**Crystals of three elements: volume per atom and density of states near the Fermi level**

Calculated values of the volume per atom and density of states near the Fermi level are reported here for 13 crystals of three elements. All calculations used PBE as implemented in VASP. Volumes calculated with PBE tend to be somewhat larger than measured values, so the resulting densities are slightly low.

| crystal | volume per atom (Å³) | DOS within 0.2 eV of the Fermi level (states/eV per atom) |
|---|---|---|
| HfVN2 (Pmmn) | 10.173 | 0.5 |
| WMoC2 (P-3m1) | 10.582 | 0.3 |
| ZnNi3C (Pm-3m) | 10.748 | 0.8 |
| MnCo2Ni (Pmma) | 11.007 | 1.6 |
| Co3PtSi4 (R3) | 11.813 | 0.4 |
| TiAlCu2 (P4mm) | 13.963 | 0.6 |
| NiPt3Si4 (Pm) | 14.596 | 0.3 |
| Nb6ZnNi (Pm-3) | 16.819 | 1.5 |
| Cu3Ag3Sn2 (Pmm2) | 17.154 | 0.3 |
| Zr6Ga2Ag (P-62m) | 21.052 | 1.1 |
| Mg3Cu3Sb4 (P-43m) | 24.969 | 0.5 |
| CaMgSn2 (P4/mmm) | 25.910 | 0.4 |
| In3Sb2P (I4/mmm) | 26.588 | 0.6 |

Among the crystals listed, In3Sb2P has the largest volume per atom (26.588 Å³) and HfVN2 the smallest (10.173 Å³). Within this set, the density of states near the Fermi level shows no consistent dependence on the volume per atom.